This table holds calculated values for 14 crystals of space group P-6m2. It gives their mean nearest-neighbour distance, formation energy and density. SevenNet-l3i5 in SevenNet was used.

```
crystal     mean nearest-neighbour distance (Å)  formation energy (eV/atom)  density (g/cm³)
AlGaIn2Se6                                2.621                     −0.4638              5.2
Sc3InN4                                   2.160                     −1.3082              4.5
Sc6BiSb                                   3.187                     −0.4365              5.4
Sc2CoGeN4                                 1.989                     −0.6108              4.8
Ti6PdIr                                   2.808                     −0.4102              7.5
Y2AlGaO6                                  1.980                     −2.9619              4.9
AgAu2Sb                                   2.929                      0.0863             12.8
InAgAu2                                   2.884                     −0.0438             13.1
TaMo2C3                                   2.216                     −0.1764             10.5
LiAl2AgO4                                 1.897                     −2.2522              4.5
VWC2                                      2.046                     −0.0336              9.4
NiPd2RuGe2                                2.524                     −0.2496             10.2
TaVCo6                                    2.477                     −0.2233             10.6
PdIrRe6                                   2.700                     −0.1463             19.7
```

Among the crystals, 3 contain aluminium. On average, their density is 4.9 g/cm³. The remaining crystals average 9.9 g/cm³. Crystals with a higher density mostly have a higher formation energy. One exception is TaVCo6. It has a higher density than VWC2 (10.6 g/cm³ against 9.4 g/cm³), but a lower formation energy (−0.2233 eV/atom against −0.0336 eV/atom). A further exception is Y2AlGaO6 compared with Sc3InN4. The density of Y2AlGaO6 is higher, 4.9 g/cm³ compared with 4.5 g/cm³. Yet its formation energy, −2.9619 eV/atom, is lower than the −1.3082 eV/atom of Sc3InN4.